15 crystals that contain sulfur with their minimum direct gaps, calculated with PBE in VASP. Crystal structures relaxed with PBEsol before these calculations. The mean atomic mass is not calculated but taken from the formula.

```
crystal           minimum direct gap (eV)  mean atomic mass (u)
Be3CdSeS3 (R3m)                     1.052                 39.32
Sc2GeS4 (I-4m2)                     0.969                 41.54
CsSO2F (Pnma)                       4.700                 43.19
AlInS3 (R-3)                        1.767                 47.60
Zn3CdS4 (Pm)                        1.835                 54.60
Cu2ZnSnS4 (I-4)                     0.207                 54.93
Ba2CaWS6 (I4/m)                     0.493                 69.09
CdS (NiAs type)                     0.756                 72.23
InS (Pnnm)                          1.607                 73.44
GaBiS3 (P2_1/m)                     1.603                 74.98
Zn5Te2Se2S (R3m)                    0.448                 77.21
InBiS3 (P2_1/m)                     1.592                 84.00
Lu2CdS4 (spinel)                    1.187                 84.37
BaS (rock salt)                     2.195                 84.70
Pb4Se3S (Pmmm)                      0.193                137.22
```

CsSO2F has the largest minimum direct gap (4.700 eV), and Pb4Se3S has the smallest minimum direct gap (0.193 eV). Between mean atomic mass and minimum direct gap there is no clear trend in these data. For the 3 crystals that contain selenium, the mean minimum direct gap is 0.564 eV, compared with 1.576 eV for the rest.